**Net spin moment per atom, Poisson's ratio and shear modulus across crystals that contain iron**

This brief covers 10 crystals that contain iron. Their net spin moment per atom, Poisson's ratio and shear modulus, as listed in the table, were calculated with r2SCAN in the unnamed code.

| crystal | structure | net moment per atom (μB) | Poisson's ratio | shear modulus (GPa) |
|---|---|---|---|---|
| Sc2Zn4FeGe2 | I4/mmm | 0.239 | 0.266 | 51 |
| FeCu3S4 | P-43m | 0.375 | 0.275 | 23 |
| FeCu3Se2S2 | Cmm2 | 0.375 | 0.277 | 21 |
| FeCu3Se4 | P-43m | 0.376 | 0.282 | 18 |
| LaScFeBiO6 | R3 | 0.500 | 0.282 | 64 |
| Ba2Fe2H2Se2O | I4/mmm | 0.889 | 0.264 | 33 |
| FeRu2Sn | Heusler | 1.086 | 0.299 | 101 |
| FeCoRuGe | F-43m | 1.250 | 0.333 | 84 |
| AlIn2Fe3Co6 | Immm | 1.342 | 0.283 | 86 |
| InFeCo2 | Heusler | 1.379 | 0.302 | 75 |

The largest net spin moment per atom in the table belongs to InFeCo2 (1.379 μB). The smallest belongs to Sc2Zn4FeGe2 (0.239 μB). In general, the Poisson's ratio is higher where the net spin moment per atom is larger, although the trend is not strict. The tendency does not hold for Ba2Fe2H2Se2O compared with FeCu3Se2S2. Although the net spin moment per atom of Ba2Fe2H2Se2O is larger, 0.889 μB as opposed to 0.375 μB, its Poisson's ratio of 0.264 is lower than the 0.277 of FeCu3Se2S2. The 3 crystals that contain cobalt have a mean net spin moment per atom of 1.324 μB, compared with 0.549 μB for the rest.

These results do not indicate whether each crystal can actually be prepared. Some of the crystals exist only in calculations.